### Crystals of space group C222 that contain copper and their calculated lattice parameter a, formation energy and density

For 8 crystals of space group C222 that contain copper, the lattice parameter a, formation energy and density given here were obtained from r2SCAN calculations carried out with VASP 6.6.1. The mean atomic mass needs no calculation of the crystal and is obtained from the formula alone.

| crystal | a (Å) | mean atomic mass (u) | formation energy (eV/atom) | density (g/cm³) |
|---|---|---|---|---|
| CuPdSn8 | 6.3986 | 112 | -0.0126 | 7.73 |
| NiCuSn8 | 6.3028 | 107 | 0.0603 | 7.64 |
| In4Cu2AsPSe4 | 5.9083 | 84 | -0.4954 | 5.48 |
| Ga4Cu2AsPSe4 | 5.5579 | 69 | -0.5371 | 5.27 |
| Al8Cu3Ru | 4.9015 | 42 | -0.2313 | 4.77 |
| Al8CoCu3 | 4.7491 | 39 | -0.2128 | 4.57 |
| Al4Cu2AsPSe4 | 5.5477 | 55 | -0.7260 | 4.21 |
| Sc4Cu2AsPSe4 | 5.9217 | 61 | -1.1456 | 4.00 |

The mean atomic mass and the lattice parameter a tend to rise together: where the mean atomic mass is higher, the lattice parameter a is mostly larger too. The tendency does not hold for every pair. In4Cu2AsPSe4 has the higher mean atomic mass (84 u against 61 u for Sc4Cu2AsPSe4), yet its lattice parameter a of 5.9083 Å is smaller than that of Sc4Cu2AsPSe4, at 5.9217 Å.

The lattice parameter a increases step by step along the series Al4Cu2AsPSe4 5.5477 Å, Ga4Cu2AsPSe4 5.5579 Å, In4Cu2AsPSe4 5.9083 Å. The 3 crystals that contain aluminium have a mean lattice parameter a of 5.0661 Å, while the remaining ones average 6.0179 Å. The lattice parameter a is largest for CuPdSn8, at 6.3986 Å, and smallest for Al8CoCu3, at 4.7491 Å.